**Maximum shift of a host atom and defect formation energy of point defects in crystals that contain carbon**

Calculated values of maximum shift of a host atom and defect formation energy for 9 point defects in crystals that contain carbon are collected in the table. The calculations used PET-MAD-S 1.6 in UPET 0.3.1.

| crystal | crystal structure | defect | max. shift of a host atom (Å) | defect formation energy (eV) |
|---|---|---|---|---|
| Si9C | I-4m2 | Li interstitial, cell of 51 atoms | 0.149 | -0.18 |
| TiSi2C3 | P3m1 | Si vacancy (site 1 of 4), cell of 47 atoms | 1.056 | 6.69 |
| HfTa2Mo2C5 | C2/m | C interstitial, cell of 31 atoms | 0.440 | 3.76 |
| Si4Ge3C | Amm2 | F interstitial, cell of 33 atoms | 0.916 | -3.72 |
| Hf2Ti4C3N3 | C2 | Ti vacancy (site 1 of 2), cell of 35 atoms | 0.143 | 5.64 |
| Ta2NbC3 | P-3m1 | C interstitial, cell of 25 atoms | 0.268 | 5.11 |
| TiNbAlC | P-3m1 | Al interstitial, cell of 33 atoms | 0.889 | 1.52 |
| NbVC2 | R-3m | N interstitial, cell of 29 atoms | 1.525 | 2.79 |
| TiMo2SiC4 | P3m1 | C vacancy (site 6 of 8), cell of 47 atoms | 0.520 | 0.97 |

With 1.525 Å, the N interstitial in NbVC2 has the largest maximum shift of a host atom in the table, while the Ti vacancy in Hf2Ti4C3N3 has the smallest, 0.143 Å. In this table the defect formation energy and the maximum shift of a host atom show no clear relation. For these energies, the defects are neutral and the pure elements serve as the source and sink of atoms.